We calculated the shear modulus and Debye temperature of 8 crystals that contain cadmium with PET-OMAD-S. The calculations used UPET 0.3.1. The table gives the results.

<table>
<tr><th>crystal</th><th>structure</th><th>shear modulus (GPa)</th><th>elastic Debye temperature (K)</th></tr>
<tr><td>Cd2Sn2AsP3</td><td>Pc</td><td>26.55</td><td>257.7</td></tr>
<tr><td>NaCdP</td><td>P6_3mc</td><td>18.67</td><td>254.6</td></tr>
<tr><td>MgCd2SeS2</td><td>P3m1</td><td>16.07</td><td>220.8</td></tr>
<tr><td>Cd5SeS4</td><td>Cm</td><td>15.90</td><td>203.2</td></tr>
<tr><td>MgCd</td><td>Pmma</td><td>15.39</td><td>204.1</td></tr>
<tr><td>Cd4TeSe2S</td><td>P-42m</td><td>14.81</td><td>178.9</td></tr>
<tr><td>Cd5HgTe6</td><td>P31m</td><td>12.64</td><td>147.7</td></tr>
<tr><td>Cd3Au</td><td>Cu3Au type</td><td>6.34</td><td>93.9</td></tr>
</table>

- In most cases, a higher Debye temperature goes with a higher shear modulus.
- An exception is MgCd. Its Debye temperature of 204.1 K is higher than the 203.2 K of Cd5SeS4. Its shear modulus of 15.39 GPa is lower than the 15.90 GPa of Cd5SeS4.
- The Debye temperature is highest for Cd2Sn2AsP3, at 257.7 K, and lowest for Cd3Au, at 93.9 K.

Whether every crystal here can be made is not settled by these calculations. Some are hypothetical.